The following 16 crystals that contain cadmium were calculated with r2SCAN in VASP, and the table gives their volume per atom and elastic constant C12.

| crystal | structure | volume per atom (Å³) | C12 (GPa) |
|---|---|---|---|
| In2CdSe4 | I-4 | 29.4 | 23 |
| Cd3SeS2 | P-3m1 | 21.2 | 54 |
| Cd2C | antifluorite | 16.6 | 49 |
| Cd3Se2S | I-4m2 | 27.7 | 34 |
| Cd2TeSe | P3m1 | 32.0 | 38 |
| Cd2HgTe3 | I-4m2 | 35.4 | 23 |
| Cd2TeS | P3m1 | 30.2 | 39 |
| SrCd2Sb2 | P-3m1 | 30.9 | 29 |
| Cd2HgSeS2 | P3m1 | 26.8 | 46 |
| Y2CdSe4 | spinel | 28.9 | 49 |
| Cd4TeS3 | P3m1 | 27.7 | 46 |
| CaCd3 | Cu3Au type | 24.6 | 36 |
| GaCdAsSe | R3m | 25.5 | 37 |
| InCdAsTe | R3m | 31.7 | 33 |
| CdPt3 | Cu3Au type | 16.1 | 187 |
| Cd4TeSe2S | P-42m | 29.5 | 45 |

The elastic constant C12 and the volume per atom broadly move in opposite directions: a higher elastic constant C12 usually comes with a smaller volume per atom. A counterexample is Cd2TeSe against In2CdSe4: its elastic constant C12 is higher (38 GPa against 23 GPa), but its volume per atom of 32.0 Å³ is larger than the 29.4 Å³ of In2CdSe4.